## Oxygen interstitials, calculated maximum shift of a host atom, gap between filled and empty levels and defect formation energy

For 9 oxygen interstitials, CP2K 2026.2 calculations at the LDA level give the maximum shift of a host atom, gap between filled and empty levels and defect formation energy shown below.

| crystal | crystal structure | defect | max. shift of a host atom (Å) | gap between filled and empty levels (eV) | defect formation energy (eV) |
|---|---|---|---|---|---|
| C | R-3m | O interstitial, cell of 33 atoms | 0.170 | 0.274 | 2.1 |
| Si | R-3m | O interstitial, −2% biaxial strain in the (111) plane, cell of 33 atoms | 0.408 | 0.478 | -2.8 |
| Al4AsP3 | I-42m | O interstitial, −0.5% biaxial strain in the (001) plane, cell of 41 atoms | 0.433 | 1.543 | -2.2 |
| GaP | zinc blende | O interstitial, cell of 33 atoms | 0.466 | 1.264 | -1.4 |
| Se | P3_121 | O interstitial, cell of 28 atoms | 0.471 | 0.270 | 0.0 |
| Si3Ge3N8 | C2 | O interstitial, cell of 29 atoms | 0.517 | 2.901 | 1.0 |
| GaAl3N4 | R-3m | O interstitial, cell of 33 atoms | 0.680 | 3.031 | 1.4 |
| ZnAl2S4 | spinel | O interstitial, cell of 29 atoms | 0.714 | 1.661 | -0.9 |
| BiBrO | P4/nmm | O interstitial, cell of 25 atoms | 0.741 | 1.923 | 0.8 |

The largest maximum shift of a host atom belongs to the O interstitial in BiBrO (0.741 Å), the smallest to the O interstitial in C (0.170 Å). Crystals with a larger gap between filled and empty levels mostly have a larger maximum shift of a host atom as well. The O interstitial in Si and the O interstitial in Se break the pattern. The gap between filled and empty levels of the O interstitial in Si is larger (0.478 eV against 0.270 eV), but its maximum shift of a host atom is smaller (0.408 Å against 0.471 Å). Gap between filled and empty levels barely separates the O interstitial in C from the O interstitial in Se (0.274 eV, 0.270 eV). Maximum shift of a host atom does: 0.170 Å against 0.471 Å.

The energies given are for neutral defects and for atoms exchanged with the pure elements.